Table of volume per atom, density and band gap for crystals of space group I-4m2

The table below lists the volume per atom, density and band gap of 12 crystals of space group I-4m2, all calculated with LAK in VASP.

| crystal | volume per atom (Å³) | density (g/cm³) | band gap (eV) |
|---|---|---|---|
| Al5As2P3 | 21.824 | 2.874 | 2.20 |
| Si2C3 | 9.492 | 3.226 | 1.97 |
| Al2BAs3 | 20.276 | 3.952 | 1.41 |
| Al2GaAs3 | 23.678 | 4.073 | 1.98 |
| Ga5As2P3 | 22.116 | 4.440 | 1.86 |
| ZrHfS4 | 24.785 | 4.444 | 1.12 |
| In5As2P3 | 27.983 | 4.847 | 0.85 |
| In5As4P | 29.265 | 5.134 | 0.44 |
| In5Sb3As2 | 34.435 | 5.252 | 0.00 |
| YAgSO | 18.983 | 5.354 | 0.68 |
| CdHg4Te5 | 37.917 | 6.800 | 0.00 |
| TaGe | 18.363 | 11.465 | 0.00 |

A larger band gap usually goes together with a lower density in this table. The comparison of Al2GaAs3 with Si2C3 runs against this pattern. Although Al2GaAs3 has a larger band gap (1.98 eV versus 1.97 eV), its density of 4.073 g/cm³ is higher than that of Si2C3 (3.226 g/cm³). Of the crystals listed, 3 contain aluminium. Their mean band gap is 1.86 eV, while the mean for all others is 0.77 eV.